For 10 crystals of space group P3m1, the minimum direct gap and density were computed at the PBE level with VASP. The results are collected in the table.

```
crystal,minimum direct gap (eV),density (g/cm³)
Mg8Te3Se4S,1.5,3.308
AlB5N6,4.6,3.403
NaAgCl2,2.0,3.712
MgCdSe2,1.3,4.315
Al3GaIn2As6,0.2,4.504
BaAlGeH,1.2,4.561
MgCd3Te4,0.9,5.051
Cd5HgSe4S2,0.3,5.504
HgPbSe2,0.5,6.617
CsAu3AsCl,0.8,6.941
```

Where the density is higher, the minimum direct gap is, as a rule, smaller. This tendency is not followed by CsAu3AsCl and Al3GaIn2As6. Although CsAu3AsCl has the higher density (6.941 g/cm³ against 4.504 g/cm³), its minimum direct gap is larger (0.8 eV against 0.2 eV). The density ranges from 3.308 g/cm³ for Mg8Te3Se4S to 6.941 g/cm³ for CsAu3AsCl. The volumes calculated with PBE are as a rule slightly larger than measured, which makes the densities slightly too low.